**Calculated distance to the site's neighbours and change in volume per atom for antimony-doped crystals**

What follows is a table of 12 antimony-doped crystals. The distance to the site's neighbours and change in volume per atom in it were calculated at the MACE-MPA-0 level with MACE.

```
crystal,crystal structure,defect,mean distance to neighbours (Å),change in volume (%)
Nb6InSn,Pm-3,"Sb-doped, cell of 32 atoms",2.9590,0.0
AuSn,NiAs type,"Sb-doped, cell of 32 atoms",2.9288,0.2
SrAl2InAs,P3m1,"Sb-doped, cell of 30 atoms",2.8817,1.6
Si2GeSn,P-4m2,"Sb-doped, +2% biaxial strain in the (001) plane, cell of 32 atoms",2.6416,-0.1
FeSe,NiAs type,"Sb-doped, cell of 32 atoms",2.6320,0.2
SiGe2,F222,"Sb-doped, −1% biaxial strain in the (110) plane, cell of 30 atoms",2.6281,1.2
PdAs2,Pa-3,"Sb-doped, cell of 24 atoms",2.6190,1.6
Si4Ge,R3m,"Sb-doped, cell of 30 atoms",2.5983,1.8
Si9Ge,R3m,"Sb-doped, cell of 40 atoms",2.5739,1.0
MoSiC2,P-4m2,"Sb-doped, cell of 32 atoms",2.1753,1.5
ZnAl2O4,spinel,"Sb-doped, cell of 28 atoms",2.1406,3.6
HfTiGe2O8,Cmmm,"Sb-doped, cell of 24 atoms",2.0220,3.4
```

Looking down the columns, crystals with a larger change in volume per atom usually show a smaller distance to the site's neighbours. Sb-doped SrAl2InAs and Sb-doped Si9Ge go against the trend. The change in volume per atom is larger for Sb-doped SrAl2InAs (1.6 % versus 1.0 %), but the distance to the site's neighbours of Sb-doped SrAl2InAs (2.8817 Å) is larger than that of Sb-doped Si9Ge (2.5739 Å). A further case is Sb-doped AuSn against Sb-doped Si2GeSn. With 0.2 % against -0.1 %, Sb-doped AuSn has the larger change in volume per atom, but its distance to the site's neighbours is larger: 2.9288 Å against 2.6416 Å.